The table lists elastic constant C13, elastic constant C12 and Young's modulus for 10 crystals of three elements, calculated with MACE-MPA-0 in MACE 0.3.16.

| crystal | C13 (GPa) | C12 (GPa) | Young's modulus (GPa) |
|---|---|---|---|
| HfMo2N3 (P-3m1) | 217.96 | 198.9 | 368.64 |
| MnFe2Ni9 (P-3m1) | 116.68 | 139.4 | 260.18 |
| CoIrRu2 (P3m1) | 170.69 | 206.0 | 428.76 |
| Al2InAs3 (P3m1) | 39.16 | 48.1 | 72.63 |
| Al5GaN6 (P31m) | 84.05 | 127.6 | 270.17 |
| FeCoPd (P3m1) | 94.41 | 105.9 | 166.09 |
| HfVNi6 (P-6m2) | 122.93 | 140.1 | 213.47 |
| B2SeC (I-42d) | 148.23 | 132.2 | 310.21 |
| TaNbS8 (P422) | 9.30 | 36.1 | 89.82 |
| ScIrSi3 (I4mm) | 117.56 | 101.2 | 107.36 |

Broadly, a crystal with a higher Young's modulus also has a higher elastic constant C12. An exception: Al5GaN6 has the higher Young's modulus (270.17 GPa against 213.47 GPa for HfVNi6) but a lower elastic constant C12 (127.6 GPa against 140.1 GPa). Values of Young's modulus run from 72.63 GPa (Al2InAs3) up to 428.76 GPa (CoIrRu2).